For 9 crystals that contain oxygen, the volume per atom and density were calculated with SevenNet-0+D3(BJ) in SevenNet 0.13.0 and are given in the table. The mean atomic mass column is derived from the formula, not from the calculations.

| crystal | volume per atom (Å³) | mean atomic mass (u) | density (g/cm³) |
|---|---|---|---|
| LaLuY2O6 (Pm) | 14.02 | 58.8 | 6.961 |
| La2SeO2 (P-3m1) | 20.34 | 77.8 | 6.348 |
| Ba2ZrTiO6 (P4/mmm) | 14.00 | 51.0 | 6.047 |
| ZnGa2O4 (spinel) | 10.61 | 38.4 | 6.013 |
| Zr2TeO3 (Pmm2) | 19.59 | 59.7 | 5.057 |
| CO2 (P3_221) | 7.18 | 14.7 | 3.395 |
| Ca3SiO (Imma) | 20.30 | 32.9 | 2.689 |
| SiO2 (P6_222) | 13.84 | 20.0 | 2.403 |
| TiSi3O8 (P3) | 17.44 | 21.7 | 2.064 |

The values of density span from 6.961 g/cm³ for LaLuY2O6 down to 2.064 g/cm³ for TiSi3O8. In general, the mean atomic mass is higher where the density is higher. The tendency does not hold for Ba2ZrTiO6 and Zr2TeO3. Although Ba2ZrTiO6 has a higher density, 6.047 g/cm³ against 5.057 g/cm³, its mean atomic mass of 51.0 u is lower than the 59.7 u of Zr2TeO3. The mean atomic mass of Zr2TeO3 is higher than that of Ba2ZrTiO6. Even so, Zr2TeO3 has the lower density. The reason is the volume per atom, which is 19.59 Å³ for Zr2TeO3 and 14.00 Å³ for Ba2ZrTiO6. This difference in volume outweighs the difference in mass. Averaged over the 3 crystals that contain silicon, the density is 2.385 g/cm³. The remaining crystals average 5.637 g/cm³.